Films that contain niobium: work function and density of states near the Fermi level

For 12 films that contain niobium I calculated the work function and density of states near the Fermi level with AM05, running the calculations in SIESTA 5.4.2. The table lists the results. The structures used here had already been relaxed with PBEsol.

| crystal | crystal structure | film | work function (eV) | DOS within 0.2 eV of the Fermi level (states/eV per atom) |
|---|---|---|---|---|
| TaNb(100) | Cmmm | 9.8 Å | 3.0 | 0.88 |
| TaNbN(11-20) | P3m1 | 7.7 Å | 3.0 | 0.60 |
| NbMo(100) | Cmmm | 4.8 Å | 3.2 | 1.36 |
| Zr2NbC2N(10-10) | P-3m1 | 5.6 Å | 3.4 | 0.58 |
| TiNbN2(10-10) | P-3m1 | 5.0 Å | 3.6 | 0.60 |
| Zr3Ta5Nb2N5(100) | – | 8 Å, Nb at the surface | 3.7 | 0.79 |
| Nb4CoSi(101) | P4/mcc | 7.7 Å | 3.7 | 1.06 |
| HfTi2Nb3C6(100) | C2/m | 19.9 Å | 3.8 | 0.26 |
| Nb2MnCrP2(100) | Pmn2_1 | 7.0 Å | 3.8 | 0.91 |
| Nb2W3(110) | C2/m | 8.5 Å | 3.8 | 0.68 |
| NbW2Mo2(010) | Fmm2 | 9.0 Å | 4.3 | 0.82 |
| NbWMoSi6(001) | – | 10 Å, Nb at the surface | 4.4 | 0.46 |

In this table NbMo(100) reaches the highest density of states near the Fermi level, 1.36 states/eV per atom, while HfTi2Nb3C6(100) has the lowest density of states near the Fermi level, 0.26 states/eV per atom. I could not find a clear link between the density of states near the Fermi level and the work function in these data.